Values of minimum direct gap, density and effective hole mass for 12 crystals that contain silver are given below. They were calculated with the unnamed code at the r2SCAN+rVV10 level. Mean atomic masses are given from the formula and are not calculation results.

| crystal | structure | minimum direct gap (eV) | mean atomic mass (u) | density (g/cm³) | hole mass (mₑ) |
|---|---|---|---|---|---|
| Ca2AlAgTe4 | I-42m | 2.2 | 90.7 | 4.1 | 2.2 |
| TaNbAg2O6 | R-3 | 2.0 | 58.6 | 8.1 | 1.8 |
| Mg2AlAgS4 | I-42m | 3.1 | 39.0 | 3.0 | 1.7 |
| AgCNO | Cm | 2.6 | 37.5 | 4.6 | 1.6 |
| AgBP2S6 | C2 | 1.3 | 37.3 | 3.0 | 0.9 |
| GaAg2BS4 | I-4 | 2.3 | 53.1 | 4.8 | 0.8 |
| Ag2WSe4 | I-42m | 1.5 | 102.2 | 6.4 | 0.7 |
| Cu3AgO2 | R-3m | 1.0 | 55.1 | 6.6 | 0.5 |
| ScAgS2 | P3m1 | 2.3 | 54.2 | 4.4 | 0.5 |
| AgAu3O2 | R-3m | 1.4 | 121.8 | 11.6 | 0.4 |
| Zn2AlAgTe4 | I-42m | 1.6 | 97.0 | 5.5 | 0.3 |
| NaAgSe | P4/nmm | 0.5 | 69.9 | 5.5 | 0.3 |

A higher mean atomic mass tends to go with a higher density. This is a tendency, not a strict rule. Ca2AlAgTe4 and GaAg2BS4 go against this tendency. Ca2AlAgTe4 has the higher mean atomic mass of the two (90.7 u against 53.1 u). Yet its density is lower: 4.1 g/cm³ against 4.8 g/cm³. Ca2AlAgTe4 is less dense than GaAg2BS4 even though its atoms are heavier. This is because its atoms take up more room, at 36.62 Å³ per atom against 18.53 Å³. Zn2AlAgTe4 and TaNbAg2O6 also break the trend. The mean atomic mass is higher for Zn2AlAgTe4: 97.0 u against 58.6 u. The density of Zn2AlAgTe4 is nevertheless lower than that of TaNbAg2O6, at 5.5 g/cm³ against 8.1 g/cm³. The volume per atom of Zn2AlAgTe4 is 29.16 Å³, against 12.00 Å³ for TaNbAg2O6. This explains why Zn2AlAgTe4 is less dense despite its heavier atoms. Density is mean atomic mass over volume per atom. The 4 crystals that contain oxygen have a mean density of 7.7 g/cm³. The others have a mean of 4.6 g/cm³.

These calculations do not tell us whether each crystal can be made. Some of them exist only on paper.